Crystals that contain sulfur: elastic constant C11, elastic constant C13, elastic constant C33 and shear modulus

We begin with a table of 16 crystals that contain sulfur and their elastic constant C11, elastic constant C13, elastic constant C33 and shear modulus. The values come from calculations with PET-OMat-S, carried out in UPET.

| crystal | C11 (GPa) | C13 (GPa) | C33 (GPa) | shear modulus (GPa) |
|---|---|---|---|---|
| MgCdSnS3 (P3m1) | 100.98 | 45.35 | 107.21 | 29.38 |
| Zn8Se3S5 (P3m1) | 106.82 | 34.95 | 122.00 | 30.90 |
| Cd3TeS2 (P3m1) | 67.58 | 30.98 | 77.99 | 14.07 |
| SrAg2S2 (I4_1/amd) | 58.96 | 28.91 | 103.26 | 15.50 |
| ScTlAg2S4 (I-4) | 57.59 | 47.37 | 57.71 | 9.54 |
| Ag2Bi2SeS3 (R-3m) | 90.39 | 43.51 | 66.91 | 14.56 |
| Hf6FeTeS (P-6) | 169.95 | 87.38 | 199.02 | 53.33 |
| ZrSnS4 (P-4m2) | 79.11 | 24.41 | 55.96 | 23.52 |
| TiNiBi2S6 (R3) | 103.15 | 36.24 | 63.73 | 23.71 |
| Na6SeS2 (I4/mmm) | 43.04 | 13.83 | 46.17 | 14.57 |
| Hf2SiGeS2 (P-4m2) | 241.36 | 76.44 | 220.49 | 84.29 |
| Hg5Te2S3 (I-4m2) | 68.53 | 36.68 | 49.54 | 14.33 |
| FeNi3S8 (R-3) | 199.29 | 64.01 | 202.20 | 65.28 |
| LaCrSO2 (P4/mmm) | 265.73 | 27.34 | 269.43 | 68.31 |
| NaAlHg2S4 (I-42m) | 64.39 | 40.43 | 44.57 | 13.23 |
| Mg2Cd2HgS5 (P3m1) | 78.17 | 37.73 | 82.77 | 17.91 |

Crystals with a higher shear modulus tend to have a higher elastic constant C11 as well. We should not read too much into this tendency. For SrAg2S2 the shear modulus is 15.50 GPa and for Hg5Te2S3 it is 14.33 GPa, so SrAg2S2 has the higher shear modulus. Its elastic constant C11, however, is lower, at 58.96 GPa against 68.53 GPa. The same kind of exception appears for Na6SeS2 and Cd3TeS2. Although the shear modulus of Na6SeS2 (14.57 GPa) is higher than that of Cd3TeS2 (14.07 GPa), the elastic constant C11 of Na6SeS2 (43.04 GPa) is lower than that of Cd3TeS2 (67.58 GPa). The elastic constant C11 ranges from 43.04 GPa for Na6SeS2 to 265.73 GPa for LaCrSO2.

Whether all of these crystals can be made is a question that calculations of this kind leave open, and some of them exist only on paper.